**Crystals that contain cadmium, calculated volume per atom, bulk modulus and shear modulus**

The volume per atom, bulk modulus and shear modulus of 17 crystals that contain cadmium in this table come from MACE-MPA-0 calculations in MACE.

```
crystal	volume per atom (Å³)	bulk modulus (GPa)	shear modulus (GPa)
Al4CdCuO8 (F-43m)	10.3	167.86	67.6
In2CdO4 (spinel)	14.5	125.38	43.6
AlCdNO (Pmc2_1)	13.1	124.90	47.5
Nb6InCd (Pm-3)	18.8	116.80	54.3
Zn2CdCoO4 (Pm)	13.4	114.60	30.9
Mg2Cd2SO3 (P4/mmm)	14.0	108.44	49.8
Mg3CdO4 (P-43m)	13.3	94.12	36.3
CaZn5CdNi5 (P3m1)	15.0	87.82	40.2
Li4Cd2SiGeO8 (Pm)	12.0	79.57	38.2
BaCdO2 (P4/mmm)	18.0	76.18	34.7
Mg2CdP2 (P-4m2)	20.0	62.19	28.8
MgCdS2 (I-42d)	24.6	53.06	16.4
MgCd3S4 (P3m1)	25.5	50.94	14.6
CdPb3S4 (Pm-3m)	25.8	50.62	24.4
CdPb6Se7 (R-3m)	29.1	45.33	17.9
CaZnCdS3 (P3m1)	25.9	45.01	6.8
ZnCdHgTe3 (P3m1)	34.5	36.91	14.3
```

Where the bulk modulus is higher, the volume per atom is usually smaller. Compare In2CdO4 and Li4Cd2SiGeO8: the bulk modulus is higher for In2CdO4 (125.38 GPa, against 79.57 GPa), but the volume per atom is larger (14.5 Å³, against 12.0 Å³).